Crystals of space group R3 and their Debye temperature and shear modulus

We calculated the Debye temperature and shear modulus of 8 crystals of space group R3 with r2SCAN. The runs were done in the unnamed plane-wave code. The table shows the results.

\begin{tabular}{lrr}
\hline
crystal & elastic Debye temperature (K) & shear modulus (GPa) \\
\hline
Gd3GaO6 & 378 & 56.97 \\
GaIn2BiO6 & 391 & 58.50 \\
Lu2AlGaO6 & 490 & 89.73 \\
Nb3V3CoRh & 457 & 94.59 \\
Ir4SiGe3 & 291 & 65.51 \\
Zn6Se5S & 288 & 30.33 \\
Al3GaO6 & 897 & 146.08 \\
LaSc2AlO6 & 560 & 72.06 \\
\hline
\end{tabular}

Crystals with a higher Debye temperature mostly have a higher shear modulus. One exception is LaSc2AlO6. It has a higher Debye temperature than Nb3V3CoRh (560 K against 457 K), but a lower shear modulus (72.06 GPa against 94.59 GPa). The mean shear modulus is 102.62 GPa for the crystals that contain aluminium. There are 3 of them. The mean for all other crystals is 61.18 GPa. The shear modulus ranges from 30.33 GPa for Zn6Se5S to 146.08 GPa for Al3GaO6.

The results say nothing about whether each crystal can be made. Some of them exist only on paper.